Let's look at 7 crystals of the CdI2 type. We use GPAW with PBE+D3(BJ) to calculate their density and basal-plane Drude plasma energy, and the table sums them up.

| crystal | density (g/cm³) | basal-plane Drude plasma energy (eV) |
|---|---|---|
| TiSe2 | 5.57 | 3.1 |
| VSe2 | 6.15 | 3.9 |
| TiTe2 | 6.72 | 3.9 |
| ZrTe2 | 6.82 | 3.6 |
| HfTe2 | 8.45 | 3.3 |
| TaSe2 | 8.94 | 5.2 |
| PtSe2 | 9.90 | 3.2 |

If we plot basal-plane Drude plasma energy against density for these crystals, we get no clear pattern.